# Calculated lattice parameter b, volume per atom and band gap of crystals of space group Pm that contain selenium

This table holds calculated lattice parameter b, volume per atom and band gap for 14 crystals of space group Pm that contain selenium. The method was rev-vdW-DF2, and the program was CP2K.

```
crystal      b (Å)  volume per atom (Å³)  band gap (eV)
W3MoSe4S4     3.24                  19.4          0.791
TiWMo2Se8     3.36                  21.6          0.000
Hf2Sn2Se3S5   3.70                  24.1          0.000
Mo4Te5Se3     3.45                  24.5          0.000
Ti4Te5Se3     3.68                  26.2          0.000
NbW3Se8       3.34                  21.6          0.000
Re4TeSe4S3    3.13                  20.5          0.000
W4Te5Se3      3.46                  24.7          0.000
NbWSe2S2      3.33                  20.2          0.000
Sn4TeSe3S4    3.85                  26.0          0.000
WMoSe4        3.31                  21.4          0.000
NbW3Se2S6     3.25                  19.4          0.000
ReSeS         3.10                  19.4          0.000
NbPtTe2Se2    3.72                  24.9          0.000
```

Of all entries, Sn4TeSe3S4 shows the largest lattice parameter b, 3.85 Å. At the other end is ReSeS, with 3.10 Å. A larger lattice parameter b usually goes with a larger volume per atom in this table. Not all pairs follow the trend. Hf2Sn2Se3S5 has a larger lattice parameter b than W4Te5Se3 (3.70 Å vs. 3.46 Å). Its volume per atom is smaller, though: 24.1 Å³ vs. 24.7 Å³. The 6 crystals that contain tellurium have a mean lattice parameter b of 3.55 Å. The rest average 3.33 Å.